Using SevenNet and SevenNet-0, we obtained the formation energy and elastic constant C11 of 13 crystals that contain oxygen, listed in the table that follows. Unlike the calculated values, the mean atomic mass comes from the formula rather than from the calculations.

| crystal | structure | mean atomic mass (u) | formation energy (eV/atom) | C11 (GPa) |
|---|---|---|---|---|
| KYHf2O6 | P4/mmm | 58 | -3.227 | 306 |
| Sr2TiNbO6 | P4/mmm | 41 | -2.987 | 302 |
| Sr2HfSnO6 | P4/m | 57 | -2.846 | 231 |
| Ca2TiRuO6 | Fm-3m | 33 | -2.424 | 282 |
| Mg4GeSnO8 | P3m1 | 30 | -2.210 | 135 |
| CsLaGe2O6 | P4/mmm | 51 | -1.960 | 222 |
| Li2NbBiO6 | R3 | 41 | -1.827 | 144 |
| MgZn2CdO4 | P-42m | 41 | -1.632 | 140 |
| SnO2 | I4_1/amd | 50 | -1.624 | 247 |
| ZnAgSbO4 | I-4 | 51 | -1.025 | 64 |
| HgSO4 | F-43m | 49 | -0.908 | 28 |
| LiInIr4O8 | F-43m | 73 | -0.777 | 107 |
| Cu3AgO2 | R-3m | 55 | -0.377 | 94 |

- Looking at the elastic constant C11, the largest value belongs to KYHf2O6 (306 GPa) and the smallest to HgSO4 (28 GPa).
- Crystals with a higher formation energy tend to have a lower elastic constant C11, though not necessarily without exceptions.
- The trend does not hold for SnO2 and Mg4GeSnO8. Although the formation energy of SnO2 is higher (-1.624 eV/atom versus -2.210 eV/atom), its elastic constant C11 (247 GPa) is higher than that of Mg4GeSnO8 (135 GPa).
- A second exception is LiInIr4O8, which has a higher formation energy than ZnAgSbO4 (-0.777 eV/atom against -1.025 eV/atom), yet its elastic constant C11 is higher than that of ZnAgSbO4 (107 GPa against 64 GPa).